We compute the extinction coefficient at 193 nm and onset of strong absorption of 11 crystals of three elements with r2SCAN (shifted to the HSE03 gap), using VASP, and collect the results in the table. The column for mean atomic mass follows directly from each formula and involves no calculation of the crystal.

| crystal | structure | extinction coefficient at 193 nm | mean atomic mass (u) | onset of absorption above 10 per μm (eV) |
|---|---|---|---|---|
| Al7InN8 | P-3m1 | 0.234 | 26 | 6.15 |
| CdCN2 | R-3m | 0.913 | 38 | 5.00 |
| ZnCN2 | R-3m | 1.382 | 26 | 5.17 |
| GaInS3 | Cc | 1.453 | 56 | 3.72 |
| GaIn3S6 | P1 | 1.470 | 61 | 3.60 |
| AlAgSe2 | I-42d | 1.473 | 73 | 3.59 |
| Ga3InS6 | P1 | 1.646 | 52 | 3.83 |
| CaAg2S2 | P-3m1 | 1.722 | 64 | 3.45 |
| Mo3SiGe5 | C2 | 3.669 | 75 | 1.12 |
| Mo3Si4Ge2 | C2 | 3.692 | 61 | 1.38 |
| MoSiGe | P3_212 | 3.712 | 66 | 1.33 |

Crystals with a higher onset of strong absorption mostly have a lower extinction coefficient at 193 nm. One exception involves Ga3InS6 and GaIn3S6. The onset of strong absorption of Ga3InS6 is higher (3.83 eV against 3.60 eV), but its extinction coefficient at 193 nm is higher (1.646 against 1.470). At 3.712, the extinction coefficient at 193 nm of MoSiGe exceeds that of every other crystal here, and at 0.234, the extinction coefficient at 193 nm of Al7InN8 falls below all the rest. The 3 crystals that contain molybdenum have a mean extinction coefficient at 193 nm of 3.691, the others one of 1.287.